For 12 crystals that contain carbon, I computed the shear modulus, Poisson's ratio, volume per atom and longitudinal speed of sound with MACE at the MACE-MPA-0 level, and the results are collected in the following table.

| crystal | structure | shear modulus (GPa) | Poisson's ratio | volume per atom (Å³) | longitudinal speed of sound (km/s) |
|---|---|---|---|---|---|
| AlWMoC | P3m1 | 96 | 0.30 | 13.138 | 5.8 |
| HfTa3C4 | C2/m | 228 | 0.24 | 11.434 | 6.9 |
| TiTaC | P-3m1 | 71 | 0.33 | 13.425 | 5.4 |
| Ge3C | P-4m2 | 37 | 0.37 | 16.894 | 5.6 |
| Zr3CN2 | C2/m | 162 | 0.24 | 12.463 | 8.2 |
| In2Fe9GeC3 | P-3m1 | 99 | 0.30 | 11.421 | 6.5 |
| TaWSiC | C2/m | 93 | 0.34 | 12.934 | 5.4 |
| ZrTiC2 | P4/mmm | 172 | 0.21 | 11.921 | 9.1 |
| GeSn3C2 | Imm2 | 35 | 0.33 | 20.018 | 4.7 |
| TaSi5C6 | P3m1 | 119 | 0.26 | 11.195 | 8.7 |
| TaSiC2 | P-4m2 | 40 | 0.38 | 12.109 | 5.1 |
| Cd2Co3Ni3C2 | P4mm | 69 | 0.32 | 11.380 | 5.5 |

The Poisson's ratio ranges from 0.21 for ZrTiC2 to 0.38 for TaSiC2. Where one crystal has a higher Poisson's ratio than another, its shear modulus is in most cases lower. The tendency does not hold for TaWSiC and Cd2Co3Ni3C2. The Poisson's ratio is 0.34 for TaWSiC and 0.32 for Cd2Co3Ni3C2, so it is higher for TaWSiC, whereas the shear modulus of TaWSiC (93 GPa) is higher than that of Cd2Co3Ni3C2 (69 GPa).